Calculated degree of spin polarisation near the Fermi level and volume per atom: elemental crystals

Each row holds one of 9 elemental crystals. The columns give degree of spin polarisation near the Fermi level and volume per atom. The values come from calculations with PBEsol in VASP 6.6.1.

| crystal | structure | degree of spin polarisation (%) | volume per atom (Å³) |
|---|---|---|---|
| Fe | fcc | 11.01 | 9.9 |
| Fe | bcc | 46.93 | 10.8 |
| Ni | bcc | 54.65 | 10.4 |
| Ni | I4/mmm | 72.75 | 10.5 |
| Co | fcc | 75.39 | 10.4 |
| Ni | Cmcm | 77.85 | 10.9 |
| Ni | fcc | 80.54 | 10.4 |
| Ni | P6_3/mmc | 80.73 | 10.4 |
| Ni | hcp | 84.69 | 10.4 |

At 84.69 %, Ni (hcp) has the highest degree of spin polarisation near the Fermi level in the table. At the other end stands Fe (fcc), with 11.01 %. No clear link between the volume per atom and the degree of spin polarisation near the Fermi level appears in these data.